**The distance to the site's neighbours and change in volume per atom of carbon-doped crystals**

The table below lists the distance to the site's neighbours and change in volume per atom of 9 carbon-doped crystals, all calculated with PBEsol in GPAW 26.7.0.

```
crystal,crystal structure,defect,mean distance to neighbours (Å),change in volume (%)
Ge,diamond,"C-doped, cell of 32 atoms",2.082,-3.8
In5As3P2,R3m,"C-doped, cell of 30 atoms",2.223,-3.3
Ge6Te5S,P1,"C-doped, cell of 24 atoms",2.842,-2.7
YSc3B8,P6/mmm,"C-doped, cell of 24 atoms",1.730,-1.5
LiRhB2,P-6m2,"C-doped, cell of 24 atoms",1.498,-0.4
ZrN,rock salt,"C-doped, cell of 32 atoms",2.266,0.5
SiGe5N8,F-43m,"C-doped, cell of 28 atoms",1.977,1.0
AlN,rock salt,"C-doped, cell of 32 atoms",2.032,1.1
LuH2,fluorite,"C-doped, cell of 24 atoms",2.169,3.8
```

The largest distance to the site's neighbours in the table belongs to C-doped Ge6Te5S, at 2.842 Å, and the smallest to C-doped LiRhB2, at 1.498 Å. The distance to the site's neighbours and the change in volume per atom show no obvious connection across these crystals. With distances to the site's neighbours of 2.223 Å and 2.266 Å, C-doped In5As3P2 and C-doped ZrN are close in this respect, yet the change in volume per atom is −3.3 % for the one and 0.5 % for the other.